The table lists density, shear modulus and longitudinal speed of sound for 8 crystals that contain lead, calculated with PBE in VASP.

```
crystal                    density (g/cm³)  shear modulus (GPa)  longitudinal speed of sound (km/s)
GaPb2SbO6 (P4/mmm)                     8.9                72.84                                 5.2
RuPbO3 (cubic perovskite)              9.3                60.80                                 5.1
BaPbO3 (cubic perovskite)              7.9                59.77                                 4.7
Ge3PbSe4 (Pm-3m)                       6.2                36.52                                 4.1
ZrTiPb2O6 (Cm)                         7.6                27.99                                 4.3
SnPb2SeS2 (Cm)                         6.8                22.49                                 3.2
Li4PbSe2I2 (P4/mmm)                    4.2                11.35                                 3.0
KPb2 (cubic Laves)                     6.8                 6.65                                 2.2
```

As a rule, the entries with higher densities also show higher longitudinal speeds of sound. KPb2 and Ge3PbSe4 go against this: KPb2 has the higher density (6.8 g/cm³ against 6.2 g/cm³), yet its longitudinal speed of sound is lower, 2.2 km/s against 4.1 km/s. 4 entries contain oxygen. Their density averages 8.4 g/cm³, compared with 6.0 g/cm³ for the others. Of all entries, RuPbO3 reaches the highest density (9.3 g/cm³), while Li4PbSe2I2 has the lowest (4.2 g/cm³).